Calculations with GPAW at the PBE level supply the band gaps of the 7 crystals of four elements assembled in the table. Before these calculations, all structures were relaxed using LDA. The column of mean atomic masses derives from the formulas and not from the calculations. Some of the crystals considered here exist only on paper, and calculations of this kind do not reveal whether all of them can be made.

| crystal | structure | mean atomic mass (u) | band gap (eV) |
|---|---|---|---|
| GeBi2Te2Se2 | Imm2 | 129.1 | 0.00 |
| ZnCdSb3I | Cc | 111.7 | 0.98 |
| ZrHfNi2Si4 | Pm | 62.4 | 0.00 |
| Ti2NiPtSi4 | Pm | 57.7 | 0.00 |
| CaCdSn2O4 | Pm | 56.7 | 0.89 |
| Hf2GeSnO8 | Immm | 56.4 | 2.23 |
| Be2Cd2SeS3 | Pmm2 | 52.2 | 1.58 |

- Taken together, the entries show the band gap falling as the mean atomic mass grows in most cases, so that a higher mean atomic mass mostly goes with a smaller band gap.
- A counterexample is provided by ZnCdSb3I, whose mean atomic mass is higher than that of Ti2NiPtSi4 (111.7 u against 57.7 u) while its band gap is larger (0.98 eV against 0.00 eV).
- A similar mean atomic mass does not guarantee a similar band gap: CaCdSn2O4 and Hf2GeSnO8, with 56.7 u and 56.4 u, have band gaps of 0.89 eV and 2.23 eV.